This table holds calculated density and volume per atom for 14 crystals of three elements. The calculations used CHGNet 0.3.0 and were run in the chgnet package. The mean atomic mass is not a calculated result. It follows from the formula.

| crystal | structure | mean atomic mass (u) | density (g/cm³) | volume per atom (Å³) |
|---|---|---|---|---|
| TiSi3O8 | P3 | 21.68 | 2.0 | 17.97 |
| MgTiO3 | Imma | 24.03 | 3.8 | 10.43 |
| Sc3BN4 | R-3m | 25.21 | 4.3 | 9.76 |
| Si4GeC3 | P-43m | 27.63 | 3.6 | 12.69 |
| Ti2CN | R-3m | 30.44 | 5.1 | 9.89 |
| Ca6ZrO8 | Fm-3m | 30.65 | 3.4 | 14.92 |
| SrTiO3 | P6_3/mmc | 36.70 | 4.8 | 12.68 |
| ZrTi2C3 | P-3m1 | 37.17 | 5.5 | 11.14 |
| HfV3O8 | Pmm2 | 38.28 | 5.0 | 12.66 |
| CdCo2O3 | Cm | 46.38 | 5.6 | 13.71 |
| MoSnO4 | Pmn2_1 | 46.44 | 6.2 | 12.39 |
| BaTiO3 | I4/m | 46.64 | 4.9 | 15.91 |
| LaRu3C2 | P6/mmm | 77.69 | 9.8 | 13.21 |
| Eu2TeS | P4/mmm | 115.90 | 6.2 | 30.89 |

The density ranges from 2.0 g/cm³ for TiSi3O8 to 9.8 g/cm³ for LaRu3C2. In most cases, the crystal with the higher mean atomic mass also has the higher density. An exception: Ca6ZrO8 has a higher mean atomic mass than Sc3BN4 (30.65 u against 25.21 u), yet its density of 3.4 g/cm³ is lower than the 4.3 g/cm³ of Sc3BN4. The volume per atom of Ca6ZrO8 is 14.92 Å³, against 9.76 Å³ for Sc3BN4. This explains why Ca6ZrO8 is less dense despite its heavier atoms. Density is mean atomic mass over volume per atom. BaTiO3 is another exception. It has the higher mean atomic mass (46.64 u against 37.17 u for ZrTi2C3), but its density is lower: 4.9 g/cm³ against 5.5 g/cm³. BaTiO3 has the heavier atoms, yet it is less dense than ZrTi2C3. Its atoms take up more room: 15.91 Å³ per atom against 11.14 Å³. Density is the mean atomic mass divided by the volume per atom, so the larger volume outweighs the heavier atoms.